Change in volume per atom, maximum gap near the Fermi level and distance to the site's neighbours for a set of point defects in crystals that contain sulfur

The change in volume per atom, maximum gap near the Fermi level and distance to the site's neighbours given here for 8 point defects in crystals that contain sulfur were calculated, with PBE+D3(BJ) as the method and VASP as the code.

| crystal | crystal structure | defect | change in volume (%) | max. gap near the Fermi level (eV) | mean distance to neighbours (Å) |
|---|---|---|---|---|---|
| Mo4Te3S5 | Cm | 12.5% Sc | 0.878 | 0.232 | 2.6073 |
| Mo2TeS3 | Cm | Se-doped, cell of 24 atoms | -1.383 | 0.666 | 2.5342 |
| W2SeS3 | P3m1 | In-doped, cell of 24 atoms | 3.514 | 0.428 | 2.5516 |
| WSeS | P-6m2 | V-doped, cell of 24 atoms | -0.991 | 0.652 | 2.3688 |
| W4Se5S3 | P3m1 | 6.67% Cl | -0.677 | 0.300 | 2.4949 |
| InS | R3m | As-doped, cell of 28 atoms | 0.376 | 0.390 | 2.6007 |
| GaInS2 | P-6m2 | 25% Cd | -1.049 | 0.619 | 2.5473 |
| Sn3SeS5 | P3m1 | 5% Cl | 1.053 | 0.565 | 2.7618 |

Of all entries, Sn3SeS5 with 5% Cl has the largest distance to the site's neighbours (2.7618 Å), while V-doped WSeS has the smallest (2.3688 Å). As a rule, the distance to the site's neighbours tends to be larger where the change in volume per atom is larger.

An example that does not fit is In-doped W2SeS3, whose change in volume per atom (3.514 %) is larger than that of Mo4Te3S5 with 12.5% Sc (0.878 %), although its distance to the site's neighbours (2.5516 Å) is smaller than that of Mo4Te3S5 with 12.5% Sc (2.6073 Å). Likewise, V-doped WSeS has a larger change in volume per atom than Se-doped Mo2TeS3, at -0.991 % compared with -1.383 %, and still its distance to the site's neighbours is smaller, with 2.3688 Å for V-doped WSeS against 2.5342 Å for Se-doped Mo2TeS3. The mean distance to the site's neighbours is 2.4718 Å among the 3 crystals that contain tungsten and 2.6103 Å among all others.